### Computed volume per atom and shear modulus for a set of crystals that contain gallium

This table gives volume per atom and shear modulus for 7 crystals that contain gallium. The values are not measured. They were calculated with r2SCAN, using the unnamed code.

| crystal | structure | volume per atom (Å³) | shear modulus (GPa) |
|---|---|---|---|
| Ga2O3 | R-3c | 9.641 | 104 |
| ZnGa2O4 | spinel | 10.315 | 87 |
| ScGaO3 | P6_3cm | 10.866 | 92 |
| Al2GaAsP2 | Imm2 | 21.228 | 51 |
| Ga4SbAsP2 | Cm | 22.880 | 47 |
| Al2GaInSb4 | Pmm2 | 30.617 | 30 |
| AlGa3In2Sb6 | P3m1 | 31.080 | 28 |

The largest volume per atom in the table belongs to AlGa3In2Sb6 (31.080 Å³), and the smallest to Ga2O3 (9.641 Å³). Crystals with a larger volume per atom mostly have a lower shear modulus. This is a tendency, not a strict rule. ScGaO3 and ZnGa2O4 do not follow this tendency. ScGaO3 has the larger volume per atom (10.866 Å³ against 10.315 Å³), but its shear modulus is higher (92 GPa against 87 GPa). The mean volume per atom is 10.274 Å³ for the 3 crystals that contain oxygen and 26.451 Å³ for the crystals that do not.